**Crystals of space group P4/mmm: longitudinal speed of sound, Young's modulus and Poisson's ratio**

Here are 10 crystals of space group P4/mmm. For each one the table gives the longitudinal speed of sound, Young's modulus and Poisson's ratio. These are calculated values, from r2SCAN runs in the unnamed code.

| crystal | longitudinal speed of sound (km/s) | Young's modulus (GPa) | Poisson's ratio |
|---|---|---|---|
| ThSc | 3.43 | 76.27 | 0.2665 |
| AgPt | 3.86 | 123.04 | 0.3812 |
| TaNbW2 | 4.67 | 195.32 | 0.3705 |
| Nb5WMo4 | 5.70 | 211.59 | 0.3456 |
| GaRh5P | 5.81 | 234.09 | 0.3354 |
| SrSn2PbO6 | 6.21 | 244.48 | 0.2585 |
| MgZnO2 | 7.73 | 259.33 | 0.2591 |
| Ta2SiC | 5.73 | 319.14 | 0.2611 |
| ZrHfCN | 7.21 | 468.47 | 0.1963 |
| TiTaC2 | 7.89 | 553.67 | 0.1970 |

The longitudinal speed of sound ranges from 3.43 km/s for ThSc to 7.89 km/s for TiTaC2. Here longitudinal speed of sound and Young's modulus mostly rise together. A higher longitudinal speed of sound usually comes with a higher Young's modulus. SrSn2PbO6 is an exception. Its longitudinal speed of sound is higher than that of Ta2SiC (6.21 km/s against 5.73 km/s). Yet its Young's modulus is lower: 244.48 GPa against 319.14 GPa. 3 crystals in the table contain carbon. Their mean longitudinal speed of sound is 6.94 km/s. The rest average 5.34 km/s.